# Elastic constant C33, volume per atom and elastic constant C12 of crystals that contain zirconium

What follows are calculated elastic constant C33, volume per atom and elastic constant C12 for 7 crystals that contain zirconium. I did the calculations in SevenNet at the SevenNet-0 level.

| crystal | structure | C33 (GPa) | volume per atom (Å³) | C12 (GPa) |
|---|---|---|---|---|
| Zr2HfMoO8 | P-4m2 | 240 | 11.2 | 216.90 |
| ZrMnO3 | R3c | 186 | 12.7 | 121.00 |
| ZrFeO3 | R3c | 170 | 12.3 | 119.04 |
| BaZrN2 | R-3m | 268 | 16.3 | 92.67 |
| ZrHf2TiS8 | I-42m | 141 | 20.1 | 87.65 |
| ZrSi4Ge5 | I-4m2 | 120 | 23.1 | 54.31 |
| Ca2ZrTiO6 | P4mm | 48 | 14.2 | 46.05 |

The elastic constant C12 ranges from 46.05 GPa for Ca2ZrTiO6 up to 216.90 GPa for Zr2HfMoO8. Where the elastic constant C12 is higher, the elastic constant C33 is mostly higher as well.

ZrMnO3 and BaZrN2 don't fit the trend. Although ZrMnO3 has the higher elastic constant C12 (121.00 GPa versus 92.67 GPa), its elastic constant C33 is lower: 186 GPa against 268 GPa. If I take only the 4 crystals that contain oxygen, the elastic constant C12 averages 125.75 GPa. The others average 78.21 GPa.